Results for point defects in crystals that contain iron: maximum atomic spin moment, density of states near the Fermi level, distance to the site's neighbours and change in volume per atom

The table below gives the maximum atomic spin moment, density of states near the Fermi level, distance to the site's neighbours and change in volume per atom of 8 point defects in crystals that contain iron, as calculated with PBE in Quantum ESPRESSO.

```
crystal  crystal structure                      defect  max. spin moment of an atom (μB)  DOS within 0.4 eV of the Fermi level (states/eV per atom)  mean distance to neighbours (Å)  change in volume (%)
FePd3           Cu3Au type                      25% Mn                              3.94                                                        0.9                            2.771                   0.5
Fe3Pt           Cu3Au type                    16.7% Co                              2.79                                                        1.0                            2.631                  -1.0
Fe3Co               P4/mmm                    12.5% Pd                              2.72                                                        0.6                            2.552                   1.7
Fe2As               P4/nmm                      25% Ge                              2.51                                                        0.9                            2.507                   0.3
HfFe2          cubic Laves                      25% Mn                              1.92                                                        0.9                            2.484                   0.2
Fe                     bcc                    12.5% Mn                              2.24                                                        1.1                            2.450                  -0.5
LaFeSi              P4/nmm  Cr-doped, cell of 24 atoms                              2.19                                                        0.9                            2.434                   0.8
FeNiB2                Amm2  Ga-doped, cell of 24 atoms                              1.25                                                        0.5                            2.306                   2.5
```

- The highest density of states near the Fermi level in the table is found for Fe with 12.5% Mn (1.1 states/eV per atom), and the lowest for Ga-doped FeNiB2 (0.5 states/eV per atom).
- A tendency can be seen for the change in volume per atom to be smaller where the density of states near the Fermi level is higher.
- This does not hold for Fe with 12.5% Mn and Fe3Pt with 16.7% Co. The density of states near the Fermi level of Fe with 12.5% Mn is higher (1.1 states/eV per atom against 1.0 states/eV per atom), but its change in volume per atom is larger, at -0.5 % against -1.0 %.